Crystals of two elements: density of states near the Fermi level and Fermi velocity

The values in the table are computed ones: the density of states near the Fermi level and Fermi velocity of 6 crystals of two elements, from PBEsol+SOC runs in VASP. We did not relax the structures with the same method. They had been relaxed with PBE before these calculations.

```
crystal  structure  DOS within 0.2 eV of the Fermi level (states/eV per atom)  mean Fermi velocity (×10⁵ m/s)
InSi         I-4m2                                                       0.50                          10.141
SiPb         I-4m2                                                       0.49                          11.291
GaSi         I-4m2                                                       0.45                          11.252
TiSi         I-4m2                                                       0.42                           3.864
TaN      rock salt                                                       0.42                           9.372
SiGe         I-4m2                                                       0.38                          13.299
```

Sorted from the highest density of states near the Fermi level to the lowest density of states near the Fermi level, the list starts with InSi at 0.50 states/eV per atom and ends with SiGe at 0.38 states/eV per atom. For this set of crystals there is no obvious connection between the density of states near the Fermi level and the Fermi velocity.